The following table gives calculated values of volume per atom and formation energy for 11 crystals of space group Cm. All calculations used PET-OMAD-S and were run in UPET.

| crystal | volume per atom (Å³) | formation energy (eV/atom) |
|---|---|---|
| Zn3CdHg4Te8 | 32.028 | -0.2477 |
| Ba2Mg4Sb3As | 30.306 | -0.8085 |
| Al2InSb2As | 28.494 | -0.1701 |
| AlIn2SbAs2 | 28.224 | -0.1966 |
| AlIn4As4P | 26.433 | -0.2435 |
| TiW2Si3 | 14.333 | -0.3799 |
| Ga2InN3 | 12.676 | -0.3796 |
| B4AsP3 | 12.067 | -0.3109 |
| Y3Al2GaIn2N8 | 11.876 | -0.8757 |
| HfTi5C3N3 | 9.989 | -1.4791 |
| Al3BN4 | 9.281 | -1.2507 |

- As a rule, though not without exception, a crystal with a higher formation energy also has a larger volume per atom.
- The trend does not hold for every pair. AlIn4As4P has the higher formation energy (-0.2435 eV/atom against -0.8085 eV/atom), yet its volume per atom is smaller than that of Ba2Mg4Sb3As (26.433 Å³ against 30.306 Å³).
- Of the crystals in the table, 4 contain nitrogen. Their mean volume per atom is 10.956 Å³, against 24.555 Å³ for the others.